Calculated Debye temperature, bulk modulus and longitudinal speed of sound for crystals of four elements

The table lists Debye temperature, bulk modulus and longitudinal speed of sound for 9 crystals of four elements. All values were calculated with PBEsol in VASP.

```
crystal,structure,elastic Debye temperature (K),bulk modulus (GPa),longitudinal speed of sound (km/s)
MgZnHg3Te5,Imm2,153.08,42,3.02
MgZnCdTe3,P6_3mc,179.40,41,3.46
ZnCd3Te3S,R3m,183.42,48,3.51
Li2Al3AgTe6,P31m,190.28,44,3.50
GaInCdSe4,P222,198.38,37,3.34
Zn2Cd2Se3S,Pm,227.28,60,4.05
Ga4Si2SeS,I-4,344.42,64,5.17
Sc2SiSnO7,Cm,496.29,123,6.80
Ti4Ni4Si3Ge,P-43m,566.36,167,7.22
```

The longitudinal speed of sound ranges from 3.02 km/s for MgZnHg3Te5 to 7.22 km/s for Ti4Ni4Si3Ge. Sort the crystals by bulk modulus. The longitudinal speed of sound then mostly rises along the list. So a higher bulk modulus tends to go with a higher longitudinal speed of sound. MgZnHg3Te5 and MgZnCdTe3 are one exception. The bulk modulus of MgZnHg3Te5 is higher (42 GPa against 41 GPa). But its longitudinal speed of sound is lower (3.02 km/s against 3.46 km/s). The mean longitudinal speed of sound is 6.40 km/s for the 3 crystals that contain silicon, and 3.48 km/s for the others.

Not all of these crystals need to exist in practice. Calculations like these do not settle that, and some are only on paper.